Survey of films that contain sodium with respect to surface energy and mean nearest-neighbour distance

Calculations with PET-OMat-S in UPET 0.3.1 were carried out for 14 films that contain sodium. The table gives the resulting surface energy and mean nearest-neighbour distance.

| crystal | crystal structure | film | surface energy (J/m²) | mean nearest-neighbour distance (Å) |
|---|---|---|---|---|
| NaCl(110) | rock salt | 10.1 Å | 0.3 | 2.7685 |
| NaZnSb(100) | P4/nmm | 4.4 Å | 0.3 | 2.8168 |
| Na4SnS4(001) | P-42_1c | 6.9 Å | 0.3 | 2.5956 |
| NaPN2(110) | I-42d | 8.8 Å | 1.4 | 1.8091 |
| Na2CuO2(010) | Immm | 6.8 Å | 0.5 | 2.0862 |
| NaBi(110) | P4/mmm | 12.0 Å | 0.3 | 3.3659 |
| RbNaICl(110) | P4mm | 9.7 Å | 0.1 | 2.9545 |
| NaLiGa8(010) | C2/m | 4.2 Å | 0.5 | 2.6480 |
| Na3P(10-10) | P6_3/mmc | 12.8 Å | 0.7 | 2.7670 |
| Na2CoRuO4(010) | C2/m | 6.1 Å | 1.1 | 2.0614 |
| NaLi6Sc(10-10) | R-3m | 7.2 Å | 0.4 | 2.9505 |
| Na6ZnSn2(010) | C2/m | 10.9 Å | 0.3 | 2.9516 |
| NaCdAu2Ge2(100) | Imm2 | 4.3 Å | 0.5 | 2.6597 |
| NaSbO3(100) | Pnma | 5.5 Å | 0.9 | 2.0210 |

Of the crystals in the table, NaBi(110) has the largest mean nearest-neighbour distance at 3.3659 Å, and NaPN2(110) the smallest at 1.8091 Å. Crystals with a larger mean nearest-neighbour distance tend to have a lower surface energy, although the relation is not strict. One departure from the trend concerns Na3P(10-10) and Na4SnS4(001). With a mean nearest-neighbour distance of 2.7670 Å, Na3P(10-10) lies above Na4SnS4(001) at 2.5956 Å, but its surface energy, 0.7 J/m², is higher than that of Na4SnS4(001), 0.3 J/m². Although the mean nearest-neighbour distance is almost identical for Na2CuO2(010) (2.0862 Å) and Na2CoRuO4(010) (2.0614 Å), the surface energy is 0.5 J/m² for the former and 1.1 J/m² for the latter.